The table below gives the transverse speed of sound and elastic constant C11 of 9 crystals of four elements, calculated with SevenNet-l3i5 in SevenNet.

```
crystal             transverse speed of sound (km/s)  C11 (GPa)
Hf2Nb2CrC5 (R3m)                                3.96        455
Cs2TaNbO6 (P4/mmm)                              3.83        340
Ba3HfTi2O9 (P-3m1)                              3.78        290
Hf4TiCN4 (R3m)                                  3.27        414
La2LuAlO6 (R-3)                                 2.88        271
MnFeNi3Pt3 (P4mm)                               2.27        367
CoNiSbAs (P3m1)                                 1.99        160
MgCd2Se2S (I-4m2)                               1.95         75
Sc2GaInSe6 (R3)                                 1.60         77
```

You will see that transverse speed of sound and elastic constant C11 tend to rise together: where the transverse speed of sound is higher, the elastic constant C11 is mostly higher as well. Cs2TaNbO6 and Hf4TiCN4 run against this: Cs2TaNbO6 has the higher transverse speed of sound (3.83 km/s against 3.27 km/s), yet its elastic constant C11 is lower (340 GPa against 414 GPa). The same thing happens for Ba3HfTi2O9 and MnFeNi3Pt3. Although Ba3HfTi2O9 has the higher transverse speed of sound of the two (3.78 km/s compared with 2.27 km/s), its elastic constant C11 (290 GPa) is lower than that of MnFeNi3Pt3 (367 GPa).